**Calculated change in volume per atom and substitution energy of tin-doped crystals**

We report here the change in volume per atom and substitution energy of 7 tin-doped crystals, as calculated at the r2SCAN+D3(BJ) level in GPAW.

```
crystal    crystal structure                      defect  change in volume (%)  substitution energy (eV)
WS2                 P6_3/mmc  Sn-doped, cell of 24 atoms                 3.849                       3.8
WSe2                P6_3/mmc  Sn-doped, cell of 24 atoms                 1.814                       3.3
HfTiS4                 P-3m1  Sn-doped, cell of 24 atoms                 2.329                       3.3
GaSe                   P-6m2  Sn-doped, cell of 32 atoms                 1.597                       1.9
In2TeSe               P6_3mc  Sn-doped, cell of 32 atoms                 0.596                       1.3
Bi4As2Se3              P-3m1  Sn-doped, cell of 36 atoms                −0.088                       1.2
InSiTe3                P-31m  Sn-doped, cell of 30 atoms                 0.192                       0.7
```

Broadly speaking, the substitution energy follows the change in volume per atom: where one is larger, the other is usually higher. The comparison of Sn-doped InSiTe3 with Sn-doped Bi4As2Se3 runs counter to this trend. Although Sn-doped InSiTe3 has the larger change in volume per atom of the two (0.192 % against −0.088 %), its substitution energy is lower (0.7 eV against 1.2 eV). Values of the change in volume per atom range from −0.088 % for Sn-doped Bi4As2Se3 to 3.849 % for Sn-doped WS2.

All defects are treated in the neutral charge state, with the elemental phases as the reservoirs for added or removed atoms.